Calculated density of states near the Fermi level and surface energy for films with (100) faces

I ran 16 films with (100) faces through FLEUR MaX-R8.1 at the PBEsol level. The table gives their density of states near the Fermi level and surface energy.

| crystal | crystal structure | film | DOS within 0.2 eV of the Fermi level (states/eV per atom) | surface energy (J/m²) |
|---|---|---|---|---|
| Zr3Cu2Rh(100) | Cmmm | 6.8 Å | 1.258 | 1.83 |
| RhRu5(100) | C2/m | 13.1 Å | 1.230 | 2.99 |
| Fe2Ni5(100) | C2/m | 5.0 Å | 1.212 | 2.67 |
| Ti2W3(100) | C2/m | 12.9 Å | 1.193 | 3.49 |
| Co4Ni(100) | C2/m | 10.6 Å | 1.127 | 2.87 |
| VNi3(100) | I4/mmm | 8.7 Å | 1.110 | 3.08 |
| LiZr(100) | P4/nmm | 4.5 Å | 1.081 | 1.31 |
| FeNi(100) | Pmmn | 7.5 Å | 1.070 | 2.71 |
| Zr4ZnPt(100) | C2/m | 21.7 Å | 1.036 | 2.21 |
| IrO2(100) | rutile | 11.2 Å | 0.802 | 2.27 |
| W4Mo(100) | C2/m | 12.9 Å | 0.712 | 3.78 |
| TiSi(100) | Cmmm | 7.2 Å | 0.683 | 1.76 |
| TaNbRu2(100) | P2/m | 9.0 Å | 0.595 | 2.46 |
| CuW(100) | P4/nmm | 9.5 Å | 0.585 | 2.73 |
| YAlSi(100) | Cmcm | 8.0 Å | 0.476 | 1.43 |
| ZrHfC2(100) | P4/nmm | 9.8 Å | 0.356 | 3.70 |

The highest density of states near the Fermi level in the table belongs to Zr3Cu2Rh(100) (1.258 states/eV per atom). The lowest belongs to ZrHfC2(100) (0.356 states/eV per atom). There is no clear trend between surface energy and density of states near the Fermi level in these crystals. For CuW(100) the surface energy is 2.73 J/m², for FeNi(100) it is 2.71 J/m², so nearly the same. The density of states near the Fermi level is 0.585 states/eV per atom for CuW(100) but 1.070 states/eV per atom for FeNi(100). I split the table. The 4 crystals that contain nickel average 1.130 states/eV per atom in density of states near the Fermi level. The remaining ones average 0.834 states/eV per atom.